The band gaps of 12 crystals of two elements were calculated with HSE06, using the unnamed plane-wave code, and are collected in the table. The crystal structures had previously been relaxed with rVV10. The mean atomic mass column is obtained from the formula, not from the calculations.

```
crystal    structure  band gap (eV)  mean atomic mass (u)
CdI2            P3m1          3.081                122.07
PbS        rock salt          0.991                119.63
MoTe2            R3m          1.165                117.05
MoTe2      CdI2 type          0.000                117.05
WSe2        P6_3/mmc          1.454                113.93
CrI3             R-3          1.701                108.17
GeSe        wurtzite          1.386                 75.80
SnO      zinc blende          0.000                 67.35
SnO             Pnma          2.252                 67.35
CuO           P4/nmm          0.000                 39.77
NiO           P4/nmm          0.000                 37.35
AlCl3            R-3          6.652                 33.33
```

The band gap does not follow the mean atomic mass in any evident way in these data.